For 8 crystals with the Heusler structure, the minimum optical phonon frequency, maximum zone-centre phonon frequency without LO shift, lattice parameter a and density below were calculated with PBEsol in GPAW.

| crystal | min. optical phonon at Γ (cm⁻¹) | max. phonon at Γ, no LO shift (cm⁻¹) | a (Å) | density (g/cm³) |
|---|---|---|---|---|
| CsNa2As | 62 | 139.23 | 7.67 | 3.736 |
| Li2CdPd | 94 | 414.74 | 6.17 | 6.572 |
| Al2CoRh | 217 | 349.18 | 5.83 | 7.242 |
| NbAlFe2 | 235 | 346.64 | 5.86 | 7.646 |
| MgZn2Au | 115 | 250.72 | 6.28 | 9.424 |
| Al2CoPt | 165 | 332.01 | 5.92 | 9.846 |
| Ni2PdSn | 158 | 224.88 | 6.01 | 10.485 |
| TiCo2Hg | 195 | 234.46 | 5.98 | 11.358 |

The lattice parameter a ranges from 5.83 Å for Al2CoRh to 7.67 Å for CsNa2As. Where the minimum optical phonon frequency is higher, the lattice parameter a tends to be smaller. Compare NbAlFe2 and Al2CoRh: NbAlFe2 has the higher minimum optical phonon frequency (235 cm⁻¹, 217 cm⁻¹), but the larger lattice parameter a (5.86 Å, 5.83 Å).